Below are 12 crystals of space group P-43m with their band gaps. The values come from calculations with HSE06@PBE, run in GPAW. The structures were not relaxed with the method used here. They were relaxed with PBEsol first. The mean atomic mass is not a calculated result. It follows from the formula.

```json
[
  {"crystal": "B4PN3", "mean atomic mass (u)": 14.5, "band gap (eV)": 2.796},
  {"crystal": "B4P3N", "mean atomic mass (u)": 18.8, "band gap (eV)": 1.360},
  {"crystal": "Mg3ZnO4", "mean atomic mass (u)": 25.3, "band gap (eV)": 4.456},
  {"crystal": "Al4P3N", "mean atomic mass (u)": 26.9, "band gap (eV)": 1.301},
  {"crystal": "YGa3N4", "mean atomic mass (u)": 44.3, "band gap (eV)": 2.554},
  {"crystal": "Na3LiBr4", "mean atomic mass (u)": 49.4, "band gap (eV)": 5.423},
  {"crystal": "AlIn3N4", "mean atomic mass (u)": 53.4, "band gap (eV)": 1.502},
  {"crystal": "Zn3CdS4", "mean atomic mass (u)": 54.6, "band gap (eV)": 2.925},
  {"crystal": "Si3Ge5", "mean atomic mass (u)": 55.9, "band gap (eV)": 0.901},
  {"crystal": "Na3CaLuSe4", "mean atomic mass (u)": 66.7, "band gap (eV)": 3.307},
  {"crystal": "MgZn3Se4", "mean atomic mass (u)": 67.0, "band gap (eV)": 2.567},
  {"crystal": "NaAg3I4", "mean atomic mass (u)": 106.8, "band gap (eV)": 2.895}
]
```

Knowing the mean atomic mass of a crystal here says little about its band gap. The mean band gap is 3.875 eV for the 3 crystals that contain sodium and 2.262 eV for the rest. At 5.423 eV, the band gap of Na3LiBr4 is the largest here. The band gap of Si3Ge5, 0.901 eV, is the smallest.